Listed below are 10 crystals that contain nitrogen with their density, volume per atom, formation energy and band gap, all calculated with revPBE using ABINIT.

```
crystal  structure  density (g/cm³)  volume per atom (Å³)  formation energy (eV/atom)  band gap (eV)
Hf5SiN8      F-43m            9.675                12.660                       -1.28            1.1
AlB3N4       P-43m            3.378                 7.094                       -0.82            3.7
MgSiN2        P3m1            2.965                11.258                       -0.68            1.4
Al2PN          R3m            2.672                15.374                       -0.61            0.0
WN         WC type           15.755                10.427                        0.06            0.0
ZnSiN2         R3m            4.625                10.905                       -0.34            0.6
B2PN           R3m            3.105                 8.903                       -0.18            0.4
NbN        WC type            8.034                11.049                       -1.02            0.0
VN         WC type            6.191                 8.710                       -1.04            0.0
TaN        WC type           14.700                11.012                       -1.01            0.0
```

In this set, the volume per atom does not follow the formation energy in any clear way. In the series VN 8.710 Å³, NbN 11.049 Å³, TaN 11.012 Å³, the volume per atom does not change in one direction down the group. Among these crystals, the volume per atom is largest for Al2PN (15.374 Å³) and smallest for AlB3N4 (7.094 Å³).

With revPBE, calculated band gaps are usually too small compared with measurement.